## Results for films with (110) faces: mean nearest-neighbour distance, net spin moment per atom and surface energy

Here I collect 8 films with (110) faces together with their mean nearest-neighbour distance, net spin moment per atom and surface energy. All values come from my own PBEsol calculations in Quantum ESPRESSO.

```
crystal,crystal structure,film,mean nearest-neighbour distance (Å),net moment per atom (μB),surface energy (J/m²)
Fe2CoNi(110),P4/mmm,4.1 Å,2.3453,2.1,2.249
Fe2CoPt(110),Pmmm,6.3 Å,2.4429,2.0,2.208
Fe2PdPt(110),Pmmm,4.3 Å,2.5048,1.8,2.009
Fe2CoNi2(110),I4mm,5.2 Å,2.4254,1.7,2.758
FeNi(110),P4/mmm,8.7 Å,2.4423,1.7,2.785
MnZn(110),CsCl type,8.3 Å,2.5600,1.6,1.861
AlFe(110),CsCl type,4.0 Å,2.5260,1.1,2.020
TiAu2(110),I4/mmm,4.8 Å,2.7028,0.0,1.364
```

The mean nearest-neighbour distance ranges from 2.3453 Å for Fe2CoNi(110) up to 2.7028 Å for TiAu2(110). As a rough rule, the higher the surface energy, the smaller the mean nearest-neighbour distance, with some exceptions. I would point to FeNi(110) and Fe2CoNi(110) as a case that goes against this. Although FeNi(110) has the higher surface energy (2.785 J/m², compared with 2.249 J/m²), its mean nearest-neighbour distance (2.4423 Å) is larger than that of Fe2CoNi(110) (2.3453 Å).